Listed below are the gap between filled and empty levels, maximum shift of a host atom and defect formation energy of 10 silicon interstitials. All values were calculated with r2SCAN using the unnamed plane-wave code.

| crystal | crystal structure | defect | gap between filled and empty levels (eV) | max. shift of a host atom (Å) | defect formation energy (eV) |
|---|---|---|---|---|---|
| GeSiC2 | P3m1 | Si interstitial, cell of 37 atoms | 0.000 | 0.2 | 10.739 |
| ScInSi2O7 | C2 | Si interstitial, cell of 34 atoms | 2.371 | 0.7 | 3.781 |
| YScSi2O7 | C2/m | Si interstitial, cell of 45 atoms | 1.689 | 0.9 | 4.938 |
| Si | diamond | Si interstitial, cell of 55 atoms | 0.000 | 0.1 | 4.108 |
| BaSi2 | P4_332 | Si interstitial, cell of 25 atoms | 0.125 | 1.3 | 2.539 |
| SiGeO4 | C222_1 | Si interstitial, cell of 25 atoms | 2.902 | 0.8 | 3.135 |
| SiC | P6_3mc | Si interstitial, cell of 33 atoms | 0.000 | 0.2 | 11.177 |
| Si4Ge5Sn | I-4m2 | Si interstitial, cell of 31 atoms | 0.000 | 0.2 | 4.302 |
| Si2N2O | Cmc2_1 | Si interstitial, cell of 41 atoms | 2.698 | 0.6 | 5.945 |
| Si3Ge4Sn | P-4m2 | Si interstitial, cell of 33 atoms | 0.000 | 0.2 | 4.088 |

Where the gap between filled and empty levels is larger, the maximum shift of a host atom is usually larger too. This does not hold for the Si interstitial in Si2N2O and the Si interstitial in BaSi2. The gap between filled and empty levels of the Si interstitial in Si2N2O is larger, 2.698 eV against 0.125 eV, while its maximum shift of a host atom is smaller, 0.6 Å against 1.3 Å. The defects are neutral, and their energies refer to atoms exchanged with the pure elements.